This table gives computed Fermi velocity and maximum atomic spin moment for 6 crystals with the Heusler structure that contain tin. The calculations used PBE as implemented in FLEUR. The mean atomic mass column requires no calculation. The formula alone determines it.

```
crystal  mean Fermi velocity (×10⁵ m/s)  max. spin moment of an atom (μB)  mean atomic mass (u)
MnNi2Sn                             4.5                               3.5                    73
FeRu2Sn                             3.7                               3.2                    94
CoRu2Sn                             2.1                               2.0                    95
VCo2Sn                              1.7                               1.1                    72
Co2AgSn                             2.7                               0.9                    86
VNi2Sn                              1.9                               0.7                    72
```

We observe a positive trend between the maximum atomic spin moment and the Fermi velocity. Exceptions may occur. An exception appears for CoRu2Sn and Co2AgSn. Their maximum atomic spin moments are 2.0 μB and 0.9 μB, so the maximum atomic spin moment of CoRu2Sn is larger. Their Fermi velocities are 2.1 ×10⁵ m/s and 2.7 ×10⁵ m/s, so the Fermi velocity of CoRu2Sn is lower. For the 3 crystals that contain cobalt, the maximum atomic spin moment averages 1.3 μB. For the others, it averages 2.5 μB.